Computed values for crystals with the rock-salt structure that contain nitrogen: minimum direct gap, density and lattice parameter a

The table below covers 6 crystals with the rock-salt structure that contain nitrogen. For each one it gives the minimum direct gap, density and lattice parameter a as I computed them with r2SCAN in GPAW 26.7.0.

| crystal | minimum direct gap (eV) | density (g/cm³) | a (Å) |
|---|---|---|---|
| LaN | 0.2 | 6.8 | 5.3065 |
| LuN | 0.9 | 11.8 | 4.7409 |
| AlN | 6.5 | 4.1 | 4.0450 |
| GaN | 3.2 | 7.4 | 4.2284 |
| ScN | 1.3 | 4.3 | 4.4985 |
| YN | 1.0 | 5.8 | 4.8903 |

Crystals with a larger minimum direct gap mostly have a smaller lattice parameter a, though not in every case. One case that doesn't fit is YN compared with LuN. The minimum direct gap of YN is 1.0 eV and that of LuN is 0.9 eV, but the lattice parameter a of YN (4.8903 Å) is larger than the 4.7409 Å of LuN.

Replacing one element by the next one down its group (ScN 4.4985 Å, YN 4.8903 Å, LaN 5.3065 Å) raises the lattice parameter a every time. Of all the entries, LaN comes out with the largest lattice parameter a (5.3065 Å), while the smallest lattice parameter a belongs to AlN (4.0450 Å).